**Calculated density and lattice parameter a of crystals with the cubic perovskite structure**

For 15 crystals with the cubic perovskite structure, we calculated the density and lattice parameter a with PBE, using VASP, and the results are collected in the table below. No calculation is needed for the mean atomic mass, which follows from the formula of each crystal.

| crystal | density (g/cm³) | mean atomic mass (u) | a (Å) |
|---|---|---|---|
| NaCuH3 | 3.46 | 17.9 | 3.505 |
| TiSeS3 | 3.52 | 44.6 | 4.723 |
| RbVSe3 | 3.58 | 74.7 | 5.571 |
| ZrTiS3 | 4.00 | 47.1 | 4.607 |
| CrCdB3 | 4.02 | 39.4 | 4.333 |
| AuBCl3 | 4.08 | 62.8 | 5.036 |
| ZrInS3 | 4.26 | 60.4 | 4.887 |
| NiMoSi3 | 4.84 | 47.8 | 4.343 |
| NaHgF3 | 4.89 | 56.1 | 4.560 |
| PrYSe3 | 4.92 | 93.3 | 5.400 |
| BeRuSe3 | 5.03 | 69.4 | 4.857 |
| SrTiTe3 | 5.36 | 103.7 | 5.434 |
| TiNbTe3 | 6.09 | 104.7 | 5.226 |
| CdIrS3 | 6.34 | 80.2 | 4.716 |
| RuWAs3 | 7.59 | 101.9 | 4.813 |

The lattice parameter a ranges from 3.505 Å for NaCuH3 up to 5.571 Å for RbVSe3. The lattice parameter a and the mean atomic mass largely move together, so a larger lattice parameter a mostly comes with a higher mean atomic mass. Compare ZrInS3 with CdIrS3. The lattice parameter a is larger for ZrInS3 (4.887 Å against 4.716 Å), but the mean atomic mass of ZrInS3 is lower (60.4 u against 80.2 u).